### Table of gap between filled and empty levels, maximum shift of a host atom and outward shift of the neighbours for point defects in crystals that contain zirconium

Below are 11 point defects in crystals that contain zirconium. Their gap between filled and empty levels, maximum shift of a host atom and outward shift of the neighbours were computed at the r2SCAN level with the unnamed code.

```
crystal       crystal structure                                                              defect  gap between filled and empty levels (eV)  max. shift of a host atom (Å)  mean outward shift of neighbours (Å)
ZrSeS                         –                                  S vacancy, sheet, cell of 35 atoms                                      0.00                            0.4                                  0.42
ZrPtSn2Se4S4                  –  Sn-on-Se antisite (next to 2 Sn and 1 Zr), sheet, cell of 36 atoms                                      0.00                            0.7                                  0.21
Ba3Zr2O7                 I4/mmm                           O vacancy (site 3 of 3), cell of 23 atoms                                      0.00                            0.1                                  0.10
ScZrAgS4                   Imma                                        Zr vacancy, cell of 27 atoms                                      0.00                            0.2                                  0.06
ZrO2                   P4_2/nmc                                        Zr vacancy, cell of 47 atoms                                      0.98                            0.2                                  0.04
Ba4Zr3SnO12              P4/mmm                           O vacancy (site 2 of 5), cell of 39 atoms                                      0.00                            0.1                                  0.01
ZrHf3O8                   I-42m                                 Hf-on-Zr antisite, cell of 48 atoms                                      5.07                            0.0                                 −0.01
ZrHfO4                    I-4m2                                 Hf-on-Zr antisite, cell of 30 atoms                                      4.71                            0.0                                 −0.01
ZrSnSe4                       –                          Se-on-Sn antisite, sheet, cell of 36 atoms                                      0.27                            0.1                                 −0.07
ZrSi2Ge2SnN8                 Pm                   Si-on-Ge antisite (site 2 of 2), cell of 28 atoms                                      2.45                            0.1                                 −0.08
ZrTi3O8                      Pm                           O vacancy (site 2 of 8), cell of 23 atoms                                      0.52                            0.5                                 −0.12
```

There is a general trend between the outward shift of the neighbours and the gap between filled and empty levels. It is not strict, but a larger outward shift of the neighbours mostly means a smaller gap between filled and empty levels. An example against the trend is the Hf-on-Zr antisite in ZrHf3O8 compared with the O vacancy in ZrTi3O8. With −0.01 Å against −0.12 Å, the Hf-on-Zr antisite in ZrHf3O8 has the larger outward shift of the neighbours. Its gap between filled and empty levels, however, is larger: 5.07 eV against 0.52 eV. Of the crystals in the table, 3 contain sulfur. Their average gap between filled and empty levels is 0.00 eV. For the remaining crystals the average is 1.75 eV.